Calculated band gap and volume per atom of crystals that contain barium

The values in the table were not taken from experiment but calculated with r2SCAN in the unnamed code: they gave the band gap and volume per atom of 7 crystals that contain barium. Only the mean atomic mass was independent of the calculations, being fixed by the formula of each crystal.

| crystal | band gap (eV) | mean atomic mass (u) | volume per atom (Å³) |
|---|---|---|---|
| Ba2ScHfO6 (Fm-3m) | 0.00 | 59.4 | 14.6 |
| BaSnO3 (cubic perovskite) | 1.56 | 60.8 | 14.1 |
| BaTaO3 (cubic perovskite) | 0.00 | 73.3 | 13.7 |
| Ba3Ti2TaO9 (P-3m1) | 0.00 | 55.5 | 13.1 |
| BaGeO3 (cubic perovskite) | 0.00 | 51.6 | 12.0 |
| BaSiO3 (cubic perovskite) | 2.26 | 42.7 | 10.9 |
| BaHfAl2O6 (R32) | 3.79 | 46.6 | 10.8 |

Crystals with a higher mean atomic mass mostly had a larger volume per atom as well, though the tendency was not strict. One exception was BaTaO3. Its mean atomic mass of 73.3 u was higher than the 59.4 u of Ba2ScHfO6, but its volume per atom of 13.7 Å³ was smaller than the 14.6 Å³ of Ba2ScHfO6.